### A comparison of volume per atom, bulk modulus and elastic constant C13 for crystals that contain zinc

The table below lists the volume per atom, bulk modulus and elastic constant C13 of 13 crystals that contain zinc, all of which were calculated with PET-OMAD-S in UPET 0.3.1.

```
crystal     structure  volume per atom (Å³)  bulk modulus (GPa)  C13 (GPa)
K4ZnSbAs          R3m                 38.46                  14        6.7
ZnInBiTe          R3m                 33.01                  38       22.7
ZnHg3Te4        P-4m2                 32.87                  42       36.5
Zn2CdHgTe4        R3m                 31.17                  44       30.0
Zn2HgTe2Se       P3m1                 28.20                  49       30.7
Zn2SiSnSb4        I-4                 28.95                  51       39.8
MgZn2SeS2        P3m1                 21.29                  63       39.0
Mg2Zn3SeS4        R3m                 21.17                  64       40.7
Mg2ZnGeS4        P4mm                 17.42                  74       38.1
ZnHgS2         P4/mmm                 18.17                  84       60.8
MgZn2N2         P-3m1                 10.78                 138       88.3
Mg3ZnO4        P4/mmm                  9.47                 172      114.7
ZnGeO3            R-3                  9.91                 180       99.6
```

Crystals with a higher bulk modulus tend to have a higher elastic constant C13 as well, although this is a general tendency and not a strict rule. Not all crystals fit this pattern, as the case of Mg2ZnGeS4 and Zn2SiSnSb4 shows: the bulk modulus of Mg2ZnGeS4 is higher (74 GPa against 51 GPa), while its elastic constant C13 is lower (38.1 GPa against 39.8 GPa). The elastic constant C13 ranges from 6.7 GPa for K4ZnSbAs, which has the lowest elastic constant C13, up to 114.7 GPa for Mg3ZnO4, which has the highest elastic constant C13. Taking only the 4 crystals that contain tellurium, the mean elastic constant C13 is 30.0 GPa, while for the remaining crystals it is 58.6 GPa.

Calculations like these do not establish whether all of the crystals can be made in practice, and some of them exist only on paper.